## Crystals of two elements: elastic constant C12, effective electron mass and elastic constant C13

For 7 crystals of two elements we calculated elastic constant C12, effective electron mass and elastic constant C13 with optB88-vdW, using SIESTA 5.4.2, and collected the results in the table.

```
crystal  structure  C12 (GPa)  electron mass (mₑ)  C13 (GPa)
PbO         P4/nmm         61                 0.3       17.4
GaF3          R-3c          9                 0.6       53.0
MoTe2     P6_3/mmc         39                 0.6        6.8
InF3          R-3c         31                 0.5       46.4
ZnSe           R3m         53                 0.1       42.6
AlF3          R-3c        -39                 1.3       35.4
ZnTe           R3m         43                 0.1       32.3
```

There is a tendency for the effective electron mass to be smaller in crystals whose elastic constant C12 is higher. PbO and ZnTe go against this. The elastic constant C12 is 61 GPa for PbO and 43 GPa for ZnTe, while the effective electron mass is 0.3 mₑ for PbO and 0.1 mₑ for ZnTe, so PbO has the larger effective electron mass despite its higher elastic constant C12. Replacing one element by its heavier group neighbours, as in AlF3 1.3 mₑ, GaF3 0.6 mₑ, InF3 0.5 mₑ, decreases the effective electron mass each time.